Mean nearest-neighbour distance and density in crystals that contain magnesium

This table covers 9 crystals that contain magnesium. It gives their mean nearest-neighbour distance and density, calculated with PET-OMAD-S. The program was UPET 0.3.1. The mass column needs no calculation. The formula fixes it.

```
crystal    structure  mean atomic mass (u)  mean nearest-neighbour distance (Å)  density (g/cm³)
MgAg3         I4/mmm                 86.98                                 2.88            8.534
MgSn3       P6_3/mmc                 95.11                                 3.23            6.355
Mg4HfSiO8       C2/m                 30.84                                 1.90            4.783
MgVSbO6           Cm                 32.56                                 1.84            4.624
LaMg       CsCl type                 81.61                                 3.39            4.511
MgZnSe2           Cm                 61.91                                 2.47            4.242
Mg6As3P         R-3m                 40.16                                 2.61            2.919
Mg2AlB6       P6/mmm                 15.61                                 1.98            2.857
Ca7MgC16        Fmmm                 20.71                                 1.65            2.109
```

LaMg has the largest mean nearest-neighbour distance in the table, 3.39 Å. Ca7MgC16 has the smallest mean nearest-neighbour distance, 1.65 Å. As a rule, the mean atomic mass is higher where the mean nearest-neighbour distance is larger. The rule is not strict. An exception: Mg2AlB6 has a larger mean nearest-neighbour distance than MgVSbO6 (1.98 Å against 1.84 Å). Its mean atomic mass is lower all the same (15.61 u against 32.56 u).